# Crystals that contain potassium compared by band gap and effective electron mass

Below are r2SCAN values of band gap and effective electron mass for 10 crystals that contain potassium, obtained with VASP. Mean atomic masses are taken from the formulas rather than computed.

| crystal | band gap (eV) | mean atomic mass (u) | electron mass (mₑ) |
|---|---|---|---|
| KSi2BO6 (P2_12_12_1) | 6.19 | 20.2 | 0.521 |
| KNa2InF6 (Fm-3m) | 5.29 | 31.4 | 0.606 |
| KMgCO3F (P-6m2) | 4.42 | 20.3 | 0.534 |
| KYMgH6 (P3m1) | 2.34 | 17.6 | 0.615 |
| K2PtCl4 (P4/mmm) | 2.08 | 59.3 | 0.916 |
| KIrS2 (P-3m1) | 1.55 | 73.9 | 0.455 |
| KNaIn2Te4 (I422) | 1.20 | 100.3 | 0.279 |
| K4CdSb2 (R-3m) | 1.15 | 73.2 | 0.247 |
| K4HgAs2 (R-3m) | 1.08 | 72.4 | 0.276 |
| K2PtC2 (P-3m1) | 1.04 | 59.5 | 0.258 |

KSi2BO6 has the largest band gap (6.19 eV), K2PtC2 the smallest (1.04 eV). Where the band gap is larger, the effective electron mass is usually larger too. KSi2BO6 and K2PtCl4 run against this trend. The band gap of KSi2BO6 is larger (6.19 eV against 2.08 eV), but its effective electron mass is smaller (0.521 mₑ against 0.916 mₑ).